# Computed minimum direct gap, electron affinity and mean nearest-neighbour distance of selected films that contain aluminium

The following table summarises the minimum direct gap, electron affinity and mean nearest-neighbour distance of 7 films that contain aluminium, each calculated with PBEsol as implemented in VASP.

| crystal | crystal structure | film | minimum direct gap (eV) | electron affinity (eV) | mean nearest-neighbour distance (Å) |
|---|---|---|---|---|---|
| AlGaInSb3(11-20) | P3m1 | 4.4 Å | 1.27 | 3.82 | 2.652 |
| AlIn2As3(100) | Imm2 | 6.3 Å | 0.84 | 4.71 | 2.519 |
| AlSb(11-20) | wurtzite | 13.1 Å | 1.15 | 3.91 | 2.652 |
| GaAl3N4(100) | Pmn2_1 | 4.7 Å | 1.83 | 3.65 | 1.833 |
| Al2SbP(11-20) | P3m1 | 4.1 Å | 1.78 | 3.87 | 2.385 |
| Al2GaP3(11-20) | P3m1 | 3.9 Å | 2.16 | 3.85 | 2.288 |
| Al2In2As3P(010) | Cm | 4.1 Å | 1.91 | 3.73 | 2.414 |

Looking down the table, one sees that the minimum direct gap mostly runs opposite to the mean nearest-neighbour distance: crystals with a larger mean nearest-neighbour distance usually have a smaller minimum direct gap. AlGaInSb3(11-20) is an exception to this trend: its mean nearest-neighbour distance is larger than that of AlIn2As3(100) (2.652 Å against 2.519 Å), yet its minimum direct gap is larger (1.27 eV against 0.84 eV).